## Calculated band gap and electron affinity of films with (010) faces

For 12 films with (010) faces, we worked out the band gap and electron affinity. The method was PBE, and the program was CP2K. The table shows the values.

| crystal | crystal structure | film | band gap (eV) | electron affinity (eV) |
|---|---|---|---|---|
| ZrHfO4(010) | Pmmn | 7.2 Å | 3.630 | 2.41 |
| KYC4(010) | C2/m | 3.9 Å | 3.105 | 2.77 |
| Sr2BrCl3(010) | – | 13 Å, Br at the surface | 4.434 | 2.84 |
| Sc3AlInN5(010) | Imm2 | 9.0 Å | 1.194 | 2.88 |
| MgSiN2(010) | Pna2_1 | 6.5 Å | 2.644 | 2.91 |
| LaTaO4(010) | Cmc2_1 | 7.5 Å | 3.375 | 2.98 |
| Si2Ge3Sn(010) | Imm2 | 12.1 Å, H-capped | 0.590 | 3.34 |
| Pb6Se5S(010) | C2/m | 13.1 Å | 0.891 | 3.85 |
| Ge2TeS(010) | Cm | 8.1 Å | 1.022 | 3.88 |
| Al2GaSb3(010) | Imm2 | 13.2 Å | 0.559 | 4.15 |
| AlGaInAs3(010) | Imm2 | 10.4 Å | 0.798 | 4.16 |
| ZrGeO4(010) | Cmmm | 13.5 Å | 1.109 | 6.33 |

The electron affinity and the band gap tend to move in opposite directions. A crystal with a larger electron affinity usually has a smaller band gap. ZrGeO4(010) does not fit the trend when compared with Si2Ge3Sn(010). It has the larger electron affinity of the two (6.33 eV and 3.34 eV). However, its band gap is larger (1.109 eV and 0.590 eV). LaTaO4(010) and Sc3AlInN5(010) do not follow the trend either. The band gap of LaTaO4(010) (3.375 eV) is larger than the band gap of Sc3AlInN5(010) (1.194 eV). This is even though the electron affinity of LaTaO4(010) (2.98 eV) is larger than that of Sc3AlInN5(010) (2.88 eV). A similar electron affinity does not mean a similar band gap. Sr2BrCl3(010) and Sc3AlInN5(010) have 2.84 eV and 2.88 eV for electron affinity. For band gap they have 4.434 eV and 1.194 eV. We split the table into two groups. The 3 crystals that contain germanium have a mean electron affinity of 4.52 eV. The others average 3.22 eV. The largest electron affinity belongs to ZrGeO4(010), with 6.33 eV. The smallest electron affinity belongs to ZrHfO4(010), with 2.41 eV.